## Computed values of mean nearest-neighbour distance and bulk modulus for crystals of three elements

The table lists the mean nearest-neighbour distance and bulk modulus of 9 crystals of three elements, calculated with PBEsol in VASP.

| crystal | structure | mean nearest-neighbour distance (Å) | bulk modulus (GPa) |
|---|---|---|---|
| Y3Zn2Cu | P4/mmm | 3.0055 | 70 |
| Al2SbP | P4/mmm | 2.6955 | 82 |
| Mg4AlIn3 | R-3m | 3.0443 | 48 |
| SrCd2P2 | P-3m1 | 2.7118 | 61 |
| Cu2AgPt | Pmm2 | 2.6294 | 175 |
| TaW2B6 | R-3m | 1.9448 | 324 |
| Zn3TeSe2 | I-4m2 | 2.4845 | 59 |
| BeSO4 | I-4 | 1.5007 | 32 |
| HfTi2B6 | R-3m | 1.9729 | 263 |

No crystal here exceeds Mg4AlIn3 in mean nearest-neighbour distance, and none falls below BeSO4. No tendency connects the bulk modulus with the mean nearest-neighbour distance among these crystals.